**Crystals that contain rubidium: elastic constant C44, volume per atom and transverse speed of sound**

Here we compare 7 crystals that contain rubidium. For each one the table gives the elastic constant C44, volume per atom and transverse speed of sound. The values come from PBEsol calculations in the unnamed code.

```
crystal,structure,C44 (GPa),volume per atom (Å³),transverse speed of sound (km/s)
RbBiO2,R-3m,33.11,18.27,2.27
RbInS2,I4/mcm,10.29,26.65,1.86
RbPb2AsBr2,P-6m2,19.15,32.47,1.46
Rb3Mo2Cl9,P6_3/mmc,4.15,26.96,1.38
Rb2SeBr6,Fm-3m,9.07,31.85,1.31
RbIn,Fd-3m,6.87,33.78,1.29
Rb4PdPt,R-3m,7.34,40.28,1.16
```

The transverse speed of sound and the volume per atom tend to move in opposite directions. A higher transverse speed of sound usually goes with a smaller volume per atom. An exception is RbPb2AsBr2 against Rb3Mo2Cl9: RbPb2AsBr2 has the higher transverse speed of sound of the two (1.46 km/s against 1.38 km/s), yet its volume per atom of 32.47 Å³ is larger than that of Rb3Mo2Cl9 (26.96 Å³). RbBiO2 shows the smallest volume per atom, 18.27 Å³. Rb4PdPt shows the largest, 40.28 Å³.